Computed density and volume per atom for crystals of space group P4/mmm that contain gallium

For 8 crystals of space group P4/mmm that contain gallium, the density and volume per atom given here were obtained from CHGNet 0.3.0 calculations carried out with the chgnet package. The column of mean atomic masses is taken from the formulas and does not come from the calculations.

| crystal | density (g/cm³) | mean atomic mass (u) | volume per atom (Å³) |
|---|---|---|---|
| LiMg6GaO8 | 3.80 | 21.9 | 9.560 |
| CsGaRe2O6 | 8.29 | 67.1 | 13.441 |
| Al4GaIr5 | 13.68 | 113.9 | 13.823 |
| GaNi6Ge | 9.03 | 61.8 | 11.371 |
| Ga2Cu | 6.90 | 67.7 | 16.279 |
| La2TiGaO6 | 6.66 | 49.1 | 12.247 |
| TiGa5Co | 6.99 | 65.1 | 15.464 |
| NaGdGa6 | 6.31 | 74.8 | 19.689 |

- There is a general tendency for the mean atomic mass to be higher in crystals whose volume per atom is larger.
- This is not without exceptions. Ga2Cu, whose volume per atom of 16.279 Å³ is larger than that of Al4GaIr5 (13.823 Å³), has a mean atomic mass of 67.7 u, which is lower than the 113.9 u of Al4GaIr5.
- Of all the crystals in the table, NaGdGa6 shows the largest volume per atom (19.689 Å³) and LiMg6GaO8 the smallest (9.560 Å³).